### Volume per atom, minimum direct gap and density in crystals of space group Cmmm, calculated values

We tabulate the volume per atom, minimum direct gap and density for 17 crystals of space group Cmmm. Every entry was calculated. The method is PBE, and the program is VASP 6.6.1.

```
crystal       volume per atom (Å³)  minimum direct gap (eV)  density (g/cm³)
Zr3HfO8                      12.99                    3.611              6.2
Cs3RbF4                      27.39                    5.263              4.2
Ba2SrHfTi2O9                 13.37                    2.206              6.5
Ba2SrHf3O9                   14.55                    3.868              7.9
BaSr2Zr3O9                   14.74                    3.513              5.5
Sc3InN4                      11.92                    0.780              5.3
TaAsO4                       12.43                    1.224              7.1
LuNbO4                       13.11                    2.347              7.0
YbNbO4                       13.01                    2.328              7.0
HfTi3O8                      11.18                    2.043              5.6
Mg3SnO4                      11.60                    1.267              4.6
HfSn2Pb3O9                   14.16                    2.647              9.2
Si3SnO8                       9.11                    3.056              5.0
Cs3RbCl4                     35.94                    4.933              3.6
HfGe3O8                      10.52                    1.585              6.9
RbNa3F4                      15.72                    5.399              3.0
La2LuTaO7                    14.72                    3.073              7.6
```

The largest minimum direct gap belongs to RbNa3F4, with 5.399 eV. The smallest belongs to Sc3InN4, with 0.780 eV. The minimum direct gap mostly grows with the volume per atom. A few crystals may break this pattern.

TaAsO4 and Si3SnO8 go against this tendency. TaAsO4 has the larger volume per atom, 12.43 Å³ against 9.11 Å³. Yet its minimum direct gap is smaller, 1.224 eV against 3.056 eV. The mean minimum direct gap is 5.198 eV for the 3 crystals that contain rubidium. It is 2.396 eV for the others.

PBE tends to overestimate volumes slightly. The densities it gives are slightly too low as a result.